Each of the 10 crystals that contain cobalt below appears with its Poisson's ratio, mean nearest-neighbour distance and Young's modulus, computed with HSE06 in the unnamed plane-wave code.

| crystal | structure | Poisson's ratio | mean nearest-neighbour distance (Å) | Young's modulus (GPa) |
|---|---|---|---|---|
| In4CoPd | P4/mmm | 0.33 | 2.68 | 95.13 |
| CoGe2 | I4/mmm | 0.36 | 2.50 | 115.75 |
| Sc3CoCu2 | P-3m1 | 0.30 | 2.71 | 121.97 |
| In2Co | P4/mmm | 0.29 | 2.65 | 128.42 |
| AlGa2Co2 | P-3m1 | 0.30 | 2.40 | 192.21 |
| MnCoRhGe | F-43m | 0.29 | 2.57 | 198.36 |
| Co3Pt | Cu3Au type | 0.19 | 2.62 | 200.19 |
| FeCoRuGe | F-43m | 0.32 | 2.54 | 229.17 |
| Zn2CdCo6Si3 | Cmmm | 0.27 | 2.37 | 257.38 |
| LiCoIrSi | F-43m | 0.25 | 2.42 | 338.98 |

- Of all entries, CoGe2 has the highest Poisson's ratio (0.36) and Co3Pt the lowest (0.19).
- In general, a higher Young's modulus goes with a lower Poisson's ratio in this table, though not in every case.
- This does not hold for FeCoRuGe and In2Co. The Young's modulus of FeCoRuGe is higher (229.17 GPa against 128.42 GPa), while its Poisson's ratio is higher (0.32 against 0.29).
- With almost equal Young's modulus, 198.36 GPa for MnCoRhGe and 200.19 GPa for Co3Pt, the two differ clearly in Poisson's ratio: 0.29 against 0.19.
- The 3 crystals that contain germanium have a mean Poisson's ratio of 0.32, while the others average 0.28.

Calculations of this kind do not show whether all of these crystals can be made. Some of them exist only on paper.